Crystals with the half-Heusler structure: calculated minimum direct gaps

This table collects LDA results for the minimum direct gaps of 15 crystals with the half-Heusler structure. I performed the calculations with FLEUR. For the crystal structures, I relied on a prior relaxation performed with PBEsol. I list the mean atomic mass for reference. It follows from the chemical formula rather than from the calculations.

| crystal | mean atomic mass (u) | minimum direct gap (eV) |
|---|---|---|
| SrHF | 35.88 | 4.36 |
| TiCoAs | 60.57 | 2.09 |
| ZrCoP | 60.38 | 2.01 |
| ZrCoAs | 75.03 | 1.96 |
| ZrPtGe | 119.64 | 1.86 |
| ZrCoSb | 90.64 | 1.77 |
| ZrCoBi | 119.71 | 1.73 |
| TiPtSn | 120.55 | 1.51 |
| TiNiSi | 44.88 | 1.25 |
| ScPdSb | 91.05 | 1.20 |
| LuNiP | 88.21 | 1.18 |
| HfNiSn | 118.63 | 1.07 |
| ZrPdSn | 105.45 | 1.03 |
| ScPtSb | 120.60 | 0.78 |
| YPtSb | 135.25 | 0.24 |

I find the largest minimum direct gap for SrHF and the smallest for YPtSb, at 4.36 eV and 0.24 eV respectively. Crystals with a larger minimum direct gap tend to have a lower mean atomic mass. An exception: ZrPtGe has a larger minimum direct gap than LuNiP (1.86 eV against 1.18 eV), yet its mean atomic mass of 119.64 u is higher than the 88.21 u of LuNiP. Among the crystals, 4 contain antimony. Their mean minimum direct gap is 1.00 eV, compared with 1.82 eV for the others.